For 10 crystals that contain potassium I calculated the volume per atom, Young's modulus and Debye temperature with SevenNet-l3i5, using SevenNet, and the following table sets out the results.

| crystal | structure | volume per atom (Å³) | Young's modulus (GPa) | elastic Debye temperature (K) |
|---|---|---|---|---|
| CsKSiF6 | F-43m | 18.493 | 13.3 | 158.19 |
| Cs3KBr4 | Im-3m | 40.517 | 16.5 | 123.71 |
| K3TlCl4 | Pm-3m | 33.418 | 21.9 | 177.60 |
| K3SbO3 | I-43m | 22.538 | 31.6 | 237.95 |
| KSnF3 | cubic perovskite | 20.868 | 40.3 | 254.50 |
| K2CaF4 | I4/mmm | 19.311 | 51.7 | 361.37 |
| RbKCa2F6 | Fm-3m | 18.233 | 66.6 | 379.53 |
| RbKZn2F6 | P4/mmm | 14.355 | 88.9 | 388.18 |
| K2TaBiO6 | Fm-3m | 14.072 | 211.1 | 491.75 |
| KLiTa2O6 | Cmmm | 12.708 | 237.8 | 544.94 |

The Debye temperature ranges from 123.71 K for Cs3KBr4 up to 544.94 K for KLiTa2O6. Broadly, I see Young's modulus and Debye temperature rising and falling together here, in the sense that a higher Young's modulus tends to come with a higher Debye temperature. Compare Cs3KBr4 and CsKSiF6. The Young's modulus is 16.5 GPa for Cs3KBr4 and 13.3 GPa for CsKSiF6, the Debye temperature 123.71 K and 158.19 K. Here the crystal with the higher Young's modulus has the lower Debye temperature, contrary to the trend. Among the 3 crystals that contain oxygen, the Debye temperature averages 424.88 K. Among the others it averages 263.30 K.